A look at mean nearest-neighbour distance and Young's modulus across crystals that contain chlorine

We calculated mean nearest-neighbour distance and Young's modulus for 13 crystals that contain chlorine with PBEsol, using GPAW, and put the results in the table below.

| crystal | structure | mean nearest-neighbour distance (Å) | Young's modulus (GPa) |
|---|---|---|---|
| CsRbSnCl6 | F-43m | 2.70 | 17.1 |
| CsPbI2Cl | Pmmm | 3.21 | 16.2 |
| Cu2BrCl | P-4m2 | 2.33 | 31.7 |
| RbCl | rock salt | 3.26 | 21.8 |
| CsPbCl3 | cubic perovskite | 3.03 | 26.9 |
| MnInCl3 | R3m | 2.59 | 39.8 |
| CsSnBrCl2 | P4/mmm | 3.01 | 26.9 |
| CsGeI2Cl | P4/mmm | 3.01 | 35.1 |
| CsAg3Cl4 | Pm-3m | 2.95 | 25.2 |
| Rb2NaYCl6 | Fm-3m | 2.83 | 28.2 |
| Cs5Br4Cl | I4/m | 3.52 | 15.3 |
| CuCl | zinc blende | 2.30 | 29.0 |
| Rb4PCl | Pmn2_1 | 3.33 | 9.5 |

The largest mean nearest-neighbour distance in the table belongs to Cs5Br4Cl, at 3.52 Å, and the smallest to CuCl, at 2.30 Å. Crystals with a higher Young's modulus mostly have a smaller mean nearest-neighbour distance. CsPbCl3 and CsRbSnCl6 don't follow the trend. The Young's modulus of CsPbCl3 is 26.9 GPa, that of CsRbSnCl6 17.1 GPa, yet CsPbCl3 has the larger mean nearest-neighbour distance: 3.03 Å against 2.70 Å.

Not all of these crystals are known to be makeable. Some exist only on paper, and calculations like these don't settle the question.